Below, 10 crystals that contain aluminium are compared by their density of states near the Fermi level and density. Every entry is a calculated result, obtained with PBEsol in VASP 6.6.1.

| crystal | structure | DOS within 0.2 eV of the Fermi level (states/eV per atom) | density (g/cm³) |
|---|---|---|---|
| AlCuSO | R3m | 0.117 | 4.686 |
| ScAlGeO | R-3m | 0.126 | 4.167 |
| Sc2AlAs3 | P-6m2 | 0.200 | 4.788 |
| Lu3AlC | Pm-3m | 0.216 | 9.095 |
| Zr2AlInN4 | Cmmm | 0.261 | 6.874 |
| AlCdAuSe4 | R3m | 0.361 | 6.310 |
| Al3Ga2 | Immm | 0.392 | 4.409 |
| Al2Cu2Rh | R3m | 0.464 | 7.100 |
| Al6Ni2Ru | P-3m1 | 0.494 | 4.548 |
| Al2Fe5 | R-3m | 0.685 | 6.829 |

The density and the density of states near the Fermi level appear to vary independently of each other within this set.